**Table of formation energies for crystals that contain tin**

Listed here are 14 crystals that contain tin with their formation energies, as calculated with PBEsol in SIESTA. Of the quantities listed, only the mean atomic mass is not a calculated value, because it is given by the formula.

```
crystal                mean atomic mass (u)  formation energy (eV/atom)
GeSn14C (F-43m)                      109.16                      0.2255
BaSrZrSnO6 (P4_2/mmc)                 53.09                     −2.9321
MgCuSn (half-Heusler)                 68.85                     −0.1322
InCuSn (Cm)                           99.03                      0.0227
NiAuSn2 (P3m1)                       123.27                     −0.1908
Cu4PdSn (F-43m)                       79.89                     −0.0839
Au7Sn (Fm-3m)                        187.19                     −0.0284
Ag3Pd3Sn2 (Pmm2)                     110.04                     −0.2717
SiGeSn2 (R3m)                         84.53                      0.1690
Ni7Pd2Sn3 (P3m1)                      81.65                     −0.1732
Zr3Nb3SnSb (R3)                       99.11                     −0.2987
Tl2SnCl6 (Fm-3m)                      82.24                     −1.1746
Cs2SnI4Br2 (Imm2)                    116.88                     −1.4042
CuAg3Sn4 (P-3m1)                     107.75                      0.0367
```

I find the highest formation energy for GeSn14C and the lowest for BaSrZrSnO6, at 0.2255 eV/atom and −2.9321 eV/atom respectively. Between formation energy and mean atomic mass there is no evident link in these data. Whether all of these crystals can actually be made is not something such calculations reveal, and some exist only on paper.